## Lattice parameter a, shear modulus and formation energy for crystals with the cubic Laves structure

Below are the lattice parameter a, shear modulus and formation energy of 11 crystals with the cubic Laves structure, as calculated using PET-MAD-S 1.6 in UPET 0.3.1.

```
crystal   a (Å)  shear modulus (GPa)  formation energy (eV/atom)
Ru2W     7.0637               118.28                        0.41
NbRu2    7.1718                81.28                       -0.06
ZrAl2    7.4775                99.18                       -0.62
TaNb2    7.6141                39.74                        0.13
CaPd2    7.6924                34.29                       -0.71
MgAg2    7.7510                23.76                       -0.06
SrPd2    7.8571                29.24                       -0.68
NaAu2    7.8687                27.58                       -0.37
Au2Bi    8.0383                18.23                        0.02
Au2Pb    8.0622                12.24                       -0.05
LaMg2    8.7587                19.38                       -0.17
```

The formation energy shows no clear dependence on the lattice parameter a in these results. A similar lattice parameter a does not guarantee a similar formation energy. CaPd2 (7.6924 Å) and MgAg2 (7.7510 Å) have formation energies of -0.71 eV/atom and -0.06 eV/atom respectively.